Table of formation energies for crystals of four elements

This table gives calculated values of the formation energies for 9 crystals of four elements. The calculations were carried out with r2SCAN in GPAW. The column for mean atomic mass comes from the chemical formula alone and not from the calculations.

| crystal | mean atomic mass (u) | formation energy (eV/atom) |
|---|---|---|
| BiP3Te4Se2 (Imm2) | 97.0 | 0.23 |
| YCd2PC (P4mm) | 71.3 | −0.13 |
| Ta12Si2GeSn (Fm-3) | 151.2 | −0.21 |
| ZnPb2Te2Se (P3m1) | 135.7 | −0.45 |
| Pb4Te2SeS (Pm) | 149.4 | −0.52 |
| Ti2NbW3N6 (P3m1) | 68.7 | −0.88 |
| Sr2ZrHfP4 (Imma) | 71.1 | −1.26 |
| HfTi3Nb2N6 (P4/mmm) | 49.3 | −1.64 |
| LaLuAl2O6 (I-42m) | 46.4 | −3.53 |

As a rule, though not without exceptions, the crystals whose mean atomic mass is higher are also those whose formation energy is higher. A case that does not fit is that of Pb4Te2SeS and YCd2PC. The mean atomic mass is 149.4 u for Pb4Te2SeS and 71.3 u for YCd2PC, and the formation energy is −0.52 eV/atom and −0.13 eV/atom, so the crystal with the higher mean atomic mass here has the lower formation energy. In this set, BiP3Te4Se2 stands at the top in formation energy, with 0.23 eV/atom, and LaLuAl2O6 at the bottom, with −3.53 eV/atom. Grouping the table shows a difference in formation energy: a mean of −0.25 eV/atom for the 3 crystals that contain selenium, and −1.27 eV/atom for the rest.

These calculations say nothing about whether every crystal listed can actually be made, and some exist only on paper.